# Substitution energy, change in volume per atom and distance to the site's neighbours of tin-doped crystals

The following table gives the substitution energy, change in volume per atom and distance to the site's neighbours for 14 tin-doped crystals. Every entry is the result of a SevenNet-0 calculation performed with SevenNet.

| crystal | crystal structure | defect | substitution energy (eV) | change in volume (%) | mean distance to neighbours (Å) |
|---|---|---|---|---|---|
| Al2SiO5 | Pnma | Sn-doped, cell of 32 atoms | 5.98 | 2.36 | 2.032 |
| YGaO3 | Pnma | Sn-doped, cell of 40 atoms | 1.70 | 2.25 | 2.086 |
| AlGaIn2N4 | P3m1 | Sn-doped, cell of 32 atoms | 2.55 | 2.17 | 2.141 |
| Hf3Si2 | P4/mbm | Sn-doped, cell of 30 atoms | 1.39 | 1.94 | 2.868 |
| AlGa2P3 | P3m1 | Sn-doped, cell of 24 atoms | 0.80 | 1.89 | 2.539 |
| WSiGe | I4mm | Sn-doped, cell of 27 atoms | 1.03 | 1.73 | 2.764 |
| SrGaSiH | P3m1 | Sn-doped, cell of 36 atoms | 0.64 | 1.69 | 2.082 |
| Ga3InAs4 | P-43m | Sn-doped, cell of 32 atoms | 0.62 | 1.61 | 2.681 |
| Ge | P6_3/mmc | Sn-doped, cell of 32 atoms | 0.20 | 1.57 | 2.620 |
| Ta2Si | I4/mcm | Sn-doped, cell of 24 atoms | 1.98 | 0.81 | 3.102 |
| Al3InO6 | R3 | Sn-doped, cell of 40 atoms | 0.85 | 0.24 | 2.139 |
| ScAlIn2N4 | P2/m | Sn-doped, −1% biaxial strain in the (001) plane, cell of 32 atoms | 0.72 | 0.18 | 2.223 |
| AlIn3B2Sb6 | C222 | Sn-doped, cell of 24 atoms | 0.30 | 0.12 | 2.313 |
| AlIn5As2P4 | Cm | Sn-doped, cell of 36 atoms | 0.35 | 0.05 | 2.613 |

On the whole, crystals with a higher substitution energy also have a larger change in volume per atom, although the rule is not without exceptions. A counterexample: Sn-doped Ta2Si (substitution energy 1.98 eV, change in volume per atom 0.81 %) and Sn-doped AlGa2P3 (substitution energy 0.80 eV, change in volume per atom 1.89 %). The substitution energy of Sn-doped Ta2Si is higher, yet its change in volume per atom is smaller. The mean substitution energy is 2.84 eV for the 3 crystals that contain oxygen and 0.96 eV for all the others. The defect energies here assume that any atom added or removed is exchanged with its pure element. The defects themselves are neutral.